Shear modulus and band gap of crystals that contain zinc

Here are 15 crystals that contain zinc. For each I give the shear modulus and band gap as I calculated them at the LDA level with SIESTA.

| crystal | shear modulus (GPa) | band gap (eV) |
|---|---|---|
| ZnHgTeSe (P3m1) | 13.63 | 0.0 |
| Zn2AsBr (R3m) | 14.50 | 0.0 |
| Mg2ZnCdO4 (R-3m) | 95.32 | 2.0 |
| Zn3TeS2 (P3m1) | 28.60 | 0.3 |
| ZnO (P4_2/mnm) | 32.15 | 1.0 |
| ZnCdHgTe3 (P3m1) | 17.24 | 0.4 |
| Zn2BiBr (R3m) | 7.32 | 0.0 |
| ZnS (NiAs type) | 27.53 | 0.3 |
| Zn2PBr (R3m) | 17.15 | 0.0 |
| Zn5Hg2TeS6 (R3m) | 21.68 | 0.0 |
| ZnCd3Te2S2 (Cmm2) | 15.93 | 0.6 |
| MgZnO2 (P3m1) | 40.39 | 1.9 |
| ZnAl4CdO8 (F-43m) | 81.78 | 3.4 |
| LiZnN (P-43m) | 84.90 | 1.1 |
| MgZn2SeS2 (I-4m2) | 24.08 | 2.1 |

As far as I can see, shear modulus and band gap tend to rise together here. One case that goes against this is ZnO and MgZn2SeS2: ZnO has the higher shear modulus of the two (32.15 GPa against 24.08 GPa), yet its band gap of 1.0 eV is smaller than the 2.1 eV of MgZn2SeS2. If I take only the 4 crystals that contain oxygen, the shear modulus averages 62.41 GPa. The others average 24.78 GPa. The shear modulus ranges from 7.32 GPa for Zn2BiBr up to 95.32 GPa for Mg2ZnCdO4.